Calculated volume per atom, formation energy and density of crystals that contain indium

We used VASP with PBEsol to calculate the volume per atom, formation energy and density of 9 crystals that contain indium. The table shows the values. Unlike the other columns, the mean atomic mass comes from the formula, not from the calculations.

| crystal | structure | mean atomic mass (u) | volume per atom (Å³) | formation energy (eV/atom) | density (g/cm³) |
|---|---|---|---|---|---|
| InBN2 | P3m1 | 38 | 10.383 | 0.03 | 6.143 |
| V2InC | P6_3/mmc | 57 | 12.978 | -0.44 | 7.316 |
| GaIn2N3 | Imm2 | 57 | 14.011 | -0.19 | 6.743 |
| In4C3 | R-3m | 71 | 16.724 | 0.98 | 7.025 |
| AlInB2Sb4 | Cm | 81 | 24.489 | 0.39 | 5.513 |
| GaInTl2Se4 | P2/m | 114 | 25.076 | -0.43 | 7.526 |
| Ga2In2SbAs2P | Pm | 84 | 26.036 | -0.18 | 5.355 |
| Ga4InSb3P2 | R3m | 82 | 26.154 | -0.15 | 5.212 |
| InAgTeSe | Pc | 107 | 30.100 | -0.28 | 5.920 |

The volume per atom is largest for InAgTeSe and smallest for InBN2. In general, a larger volume per atom goes with a higher mean atomic mass, with some exceptions. An exception is Ga4InSb3P2. Its volume per atom is larger than that of GaInTl2Se4 (26.154 Å³ against 25.076 Å³), but its mean atomic mass is lower: 82 u against 114 u. Averaged over the 3 crystals that contain antimony, the volume per atom is 25.560 Å³. The other crystals average 18.212 Å³.